**Calculated band gaps for crystals that contain scandium**

With LDA in CP2K, we calculate the band gaps of 13 crystals that contain scandium and list them below. PBE supplies the relaxed structures on which these calculations rest. Unlike the other columns, the mean atomic mass is not a calculated result but follows from the formula.

```
crystal     structure  band gap (eV)  mean atomic mass (u)
Sc2V2SiGe        P4mm           0.00                  48.8
YSc2N3           Pmmm           0.00                  36.8
YSc2N3           C2/m           0.00                  36.8
Sc6InN7          R-3m           0.19                  34.5
KScTeS            R3m           0.65                  60.9
Sc3InN4          C2/c           1.02                  38.2
ScAlGa2N4        Cmm2           1.30                  33.4
Sc2GaInN4        Pmm2           1.46                  41.3
YScAlIn2N5       Imm2           1.47                  46.1
Sc3AlB2N6          Cm           1.50                  22.3
ScInO3       P6_3/mmc           2.05                  41.6
ScInO3           C2/m           2.72                  41.6
Sc2O3            Ia-3           3.72                  27.6
```

In this table, the mean atomic mass and the band gap show no clear relation. On average, the band gap is 2.83 eV for the 3 crystals that contain oxygen and 0.76 eV for the others.